For 8 crystals of two elements, the volume per atom and minimum direct gap were calculated with PBEsol using Quantum ESPRESSO 7.5, and the results are given below. The mean atomic mass is taken from the formula rather than from the calculations.

```json
[
  {"crystal": "P3N5 (Imm2)", "volume per atom (Å³)": 9.352, "mean atomic mass (u)": 20, "minimum direct gap (eV)": 3.2},
  {"crystal": "MgF2 (Pa-3)", "volume per atom (Å³)": 10.123, "mean atomic mass (u)": 21, "minimum direct gap (eV)": 6.8},
  {"crystal": "Ga2O3 (C2/c)", "volume per atom (Å³)": 12.944, "mean atomic mass (u)": 37, "minimum direct gap (eV)": 2.7},
  {"crystal": "NiP2 (C2/c)", "volume per atom (Å³)": 14.192, "mean atomic mass (u)": 40, "minimum direct gap (eV)": 0.3},
  {"crystal": "BaO2 (Cmcm)", "volume per atom (Å³)": 20.366, "mean atomic mass (u)": 56, "minimum direct gap (eV)": 2.8},
  {"crystal": "Bi2O3 (P31c)", "volume per atom (Å³)": 15.328, "mean atomic mass (u)": 93, "minimum direct gap (eV)": 1.4},
  {"crystal": "Bi2O3 (P-3m1)", "volume per atom (Å³)": 15.193, "mean atomic mass (u)": 93, "minimum direct gap (eV)": 1.5},
  {"crystal": "MoSn2 (P6_222)", "volume per atom (Å³)": 19.085, "mean atomic mass (u)": 111, "minimum direct gap (eV)": 0.3}
]
```

- Crystals with a higher mean atomic mass mostly have a larger volume per atom as well.
- The tendency does not hold for Bi2O3 (P31c) and BaO2. Although the mean atomic mass of Bi2O3 (P31c), 93 u, is higher than that of BaO2, 56 u, its volume per atom of 15.328 Å³ is smaller than the 20.366 Å³ of BaO2.
- The largest volume per atom in the table belongs to BaO2, at 20.366 Å³, and the smallest to P3N5, at 9.352 Å³.